**Calculated values of band gaps: crystals that contain caesium**

The following values of band gaps for 8 crystals that contain caesium are calculated, not measured. The calculations used revPBE as implemented in Elk 10.4.9. All structures used here had previously been relaxed with PBEsol. No calculation is needed for the mean atomic mass, which is determined by the formula.

```
crystal             mean atomic mass (u)  band gap (eV)
CsCaHfNbO6 (F-43m)                  54.0           2.55
CsCl (CsCl type)                    84.2           5.53
Cs2S (P6_3/mmc)                     99.3           2.42
CsBr (CsCl type)                   106.4           4.90
Cs2Se (P6_3/mmc)                   114.9           2.24
CsI (CsCl type)                    129.9           4.26
Cs2Te (P6_3/mmc)                   131.1           2.04
CsAu (CsCl type)                   164.9           0.96
```

- The band gap and the mean atomic mass tend to move in opposite directions across the table.
- Compare CsBr and CsCaHfNbO6: the mean atomic mass is higher for CsBr (106.4 u as opposed to 54.0 u), yet the band gap of CsBr is larger, at 4.90 eV against 2.55 eV.
- With nearly identical mean atomic mass (129.9 u for CsI, 131.1 u for Cs2Te), the two crystals still show a clear difference in band gap: 4.26 eV and 2.04 eV respectively.
- Going down the group for one element, as in Cs2S 2.42 eV, Cs2Se 2.24 eV, Cs2Te 2.04 eV, the band gap becomes smaller with each step.
- Of the crystals listed, CsCl has the largest band gap (5.53 eV) and CsAu the smallest (0.96 eV).